In this section we compare 13 films with (11-20) faces. With PBE in GPAW with local orbitals, we calculate their minimum direct gap, electron affinity and ionisation energy, which the table lists.

```json
[
  {"crystal": "SrPbCl4(11-20)", "crystal structure": "R-3m", "film": "10.0 Å", "minimum direct gap (eV)": 4.099, "electron affinity (eV)": 2.716, "ionisation energy (eV)": 6.8},
  {"crystal": "CuCl(11-20)", "crystal structure": "wurtzite", "film": "5.7 Å", "minimum direct gap (eV)": 2.151, "electron affinity (eV)": 2.843, "ionisation energy (eV)": 5.0},
  {"crystal": "AgSbTeSe(11-20)", "crystal structure": "P3m1", "film": "4.2 Å", "minimum direct gap (eV)": 1.731, "electron affinity (eV)": 3.263, "ionisation energy (eV)": 5.0},
  {"crystal": "CdPbTeSe(11-20)", "crystal structure": "R3m", "film": "8.7 Å", "minimum direct gap (eV)": 1.880, "electron affinity (eV)": 3.339, "ionisation energy (eV)": 5.0},
  {"crystal": "Al2SbP(11-20)", "crystal structure": "R3m", "film": "4.1 Å", "minimum direct gap (eV)": 1.935, "electron affinity (eV)": 3.462, "ionisation energy (eV)": 5.3},
  {"crystal": "AlBN2(11-20)", "crystal structure": "R3m", "film": "4.3 Å", "minimum direct gap (eV)": 0.958, "electron affinity (eV)": 3.812, "ionisation energy (eV)": 4.8},
  {"crystal": "ScAgS2(11-20)", "crystal structure": "R3m", "film": "5.6 Å", "minimum direct gap (eV)": 1.622, "electron affinity (eV)": 4.092, "ionisation energy (eV)": 5.7},
  {"crystal": "GeTe(11-20)", "crystal structure": "R3m", "film": "6.3 Å", "minimum direct gap (eV)": 0.805, "electron affinity (eV)": 4.109, "ionisation energy (eV)": 4.9},
  {"crystal": "AlInSbP(11-20)", "crystal structure": "P3m1", "film": "6.5 Å", "minimum direct gap (eV)": 1.133, "electron affinity (eV)": 4.177, "ionisation energy (eV)": 5.0},
  {"crystal": "Cd2HgSeS2(11-20)", "crystal structure": "P3m1", "film": "6.4 Å", "minimum direct gap (eV)": 1.363, "electron affinity (eV)": 4.326, "ionisation energy (eV)": 5.7},
  {"crystal": "CdHgSeS(11-20)", "crystal structure": "R3m", "film": "8.6 Å", "minimum direct gap (eV)": 1.069, "electron affinity (eV)": 4.607, "ionisation energy (eV)": 5.7},
  {"crystal": "CdSiN2(11-20)", "crystal structure": "R3m", "film": "9.5 Å", "minimum direct gap (eV)": 0.351, "electron affinity (eV)": 4.660, "ionisation energy (eV)": 5.0},
  {"crystal": "BP(11-20)", "crystal structure": "R-3m", "film": "8.1 Å", "minimum direct gap (eV)": 0.490, "electron affinity (eV)": 4.840, "ionisation energy (eV)": 5.2}
]
```

At 4.840 eV, the electron affinity of BP(11-20) is the largest electron affinity in the table. The smallest electron affinity belongs to SrPbCl4(11-20), with 2.716 eV. Most crystals follow one pattern here: the larger the electron affinity, the smaller the minimum direct gap. The trend breaks for Cd2HgSeS2(11-20) and AlBN2(11-20). Although the electron affinity of Cd2HgSeS2(11-20) is larger (4.326 eV, compared with 3.812 eV for AlBN2(11-20)), the minimum direct gap of Cd2HgSeS2(11-20) is larger (1.363 eV, compared with 0.958 eV). Taking the 3 crystals that contain sulfur as one group, we obtain a mean electron affinity of 4.342 eV. The other crystals give 3.722 eV.